The density and mean nearest-neighbour distance of crystals that contain yttrium, as calculated

The table below gives the density and mean nearest-neighbour distance of 11 crystals that contain yttrium, as calculated with SevenNet-0 in SevenNet. Unlike the other columns, the mean atomic mass follows from the formula and not from the calculations.

```
crystal	structure	density (g/cm³)	mean nearest-neighbour distance (Å)	mean atomic mass (u)
La2YNbO7	Ama2	5.900	2.1445	52.0
LaY4As5	R-3m	5.597	2.9406	86.9
YFeO3	R3c	5.280	2.0489	38.5
Y2Ga8Co	P4/mmm	6.571	2.7552	72.2
LiY3Ag2Pd2	R-3m	6.279	2.8141	87.8
LaYSc2O6	R3	4.621	2.1593	41.4
YScAlN3	P3m1	4.839	2.2289	33.8
YInN2	Imm2	6.886	2.3632	57.9
YAl4GaN6	P3m1	4.040	1.9367	29.2
YScO3	R3	4.301	2.1429	36.4
YHg	CsCl type	9.227	3.2345	144.7
```

The mean nearest-neighbour distance ranges from 1.9367 Å for YAl4GaN6 to 3.2345 Å for YHg. A tendency can be seen for the mean nearest-neighbour distance to be larger where the mean atomic mass is higher. Against this tendency, La2YNbO7 has a higher mean atomic mass than YScAlN3 (52.0 u against 33.8 u) and still a smaller mean nearest-neighbour distance (2.1445 Å against 2.2289 Å).